**Sheets that contain selenium compared by band gap and ionisation energy**

Each row gives the calculated band gap and ionisation energy of one of 11 sheets that contain selenium (LDA, GPAW 26.7.0).

| crystal | form | band gap (eV) | ionisation energy (eV) |
|---|---|---|---|
| AlSe | 2 layers | 1.555 | 5.76 |
| GaSe | parallel, Se over Ga | 1.548 | 5.64 |
| MoSe2 | parallel, Se over Se | 1.428 | 5.55 |
| WSe2 | 4 layers | 0.985 | 5.07 |
| Ge4Se3S | single layer | 0.894 | 4.45 |
| Sn8TeSe4S3 | single layer | 0.637 | 4.30 |
| ZrHfSeS3 | single layer | 0.557 | 6.09 |
| BiSb3Se6 | single layer | 0.499 | 5.64 |
| Hf3Se5S | single layer | 0.390 | 5.66 |
| Sn4TeSe2S | single layer | 0.384 | 4.14 |
| HfSe2 | 4 layers | 0.147 | 5.53 |

The highest ionisation energy belongs to ZrHfSeS3 (6.09 eV), the lowest to Sn4TeSe2S (4.14 eV). No clear link between band gap and ionisation energy appears in these values.